# Calculated mean nearest-neighbour distance, band gap and lattice parameter c of crystals of space group R-3c

This table contains 9 crystals of space group R-3c and their mean nearest-neighbour distance, band gap and lattice parameter c, each calculated with AM05 in SIESTA.

<table>
<tr><th>crystal</th><th>mean nearest-neighbour distance (Å)</th><th>band gap (eV)</th><th>c (Å)</th></tr>
<tr><td>In2Se3</td><td>2.7216</td><td>0.00</td><td>18.7039</td></tr>
<tr><td>Sc2Se3</td><td>2.6678</td><td>1.09</td><td>18.4004</td></tr>
<tr><td>Ga2Se3</td><td>2.5614</td><td>0.00</td><td>17.7239</td></tr>
<tr><td>In2O3</td><td>2.1505</td><td>0.88</td><td>14.6238</td></tr>
<tr><td>InF3</td><td>2.1030</td><td>3.84</td><td>14.8768</td></tr>
<tr><td>LaAlO3</td><td>2.0232</td><td>3.85</td><td>13.0892</td></tr>
<tr><td>YAlO3</td><td>1.9619</td><td>5.02</td><td>12.6422</td></tr>
<tr><td>ScAlO3</td><td>1.9150</td><td>3.97</td><td>12.4601</td></tr>
<tr><td>TiBO3</td><td>1.5216</td><td>0.00</td><td>14.6942</td></tr>
</table>

Moving down the group in the series ScAlO3 3.97 eV, YAlO3 5.02 eV, LaAlO3 3.85 eV, the band gap changes direction along the way. In most cases, a larger lattice parameter c goes with a smaller band gap. The tendency does not hold for Sc2Se3 and TiBO3. Although Sc2Se3 has the larger lattice parameter c, 18.4004 Å compared with 14.6942 Å, its band gap of 1.09 eV is larger than the 0.00 eV of TiBO3. InF3 and TiBO3 match closely in lattice parameter c (14.8768 Å, 14.6942 Å) but not in band gap (3.84 eV, 0.00 eV). The mean band gap is 4.28 eV among the 3 crystals that contain aluminium and 0.97 eV among the others.